Below are 18 films with (100) faces with their surface energy and mean nearest-neighbour distance. All values were calculated with SevenNet-l3i5 using SevenNet 0.13.0.

```
crystal         crystal structure    film  surface energy (J/m²)  mean nearest-neighbour distance (Å)
AlGa4P5(100)                 Imm2   3.9 Å                    0.6                               2.3130
TeO3(100)                    Pnma  13.2 Å                    0.9                               1.9164
Si3GeC2(100)                 Imm2   4.7 Å                    1.2                               1.9405
KAg2SbTe4(100)              I-42m  14.6 Å                    0.1                               2.8563
SrNi2Ge2(100)              I4/mmm   4.1 Å                    0.7                               2.4572
LaSi(100)                    Cmcm   9.2 Å                    1.0                               2.7387
AlFeF5(100)                  Immm   3.6 Å                    0.4                               1.8091
NiPdSi2(100)               Pmn2_1   8.5 Å                    1.4                               2.3172
Co2PtIr(100)                I-4m2   5.5 Å                    2.6                               2.4429
ZrTiO4(100)                  C2/m  12.2 Å                    0.8                               1.9153
Zr2Ti3N5(100)                C2/m  18.0 Å                    2.4                               2.1010
BaPd2As2(100)              I4/mmm   8.9 Å                    0.5                               2.6750
NaAlGe(100)                P4/nmm   8.3 Å                    0.5                               2.7412
InAg2BS4(100)                 I-4   8.3 Å                    0.5                               2.1407
WMoSi4(100)                  Cmmm   9.0 Å                    1.6                               2.5269
SrTiO3(100)                I4/mcm  11.1 Å                    0.9                               2.0026
CdPtPb(100)                P4/nmm  14.2 Å                    0.5                               2.8144
Sr2TiSnO6(100)               I4/m   8.5 Å                    1.0                               2.0583
```

No clear link between the mean nearest-neighbour distance and the surface energy appears in these data. Of all the entries, KAg2SbTe4(100) has the largest mean nearest-neighbour distance, at 2.8563 Å. The smallest mean nearest-neighbour distance, 1.8091 Å, is found for AlFeF5(100). A similar mean nearest-neighbour distance does not mean a similar surface energy. For SrNi2Ge2(100) and Co2PtIr(100) the mean nearest-neighbour distance is 2.4572 Å and 2.4429 Å, but the surface energy is 0.7 J/m² and 2.6 J/m².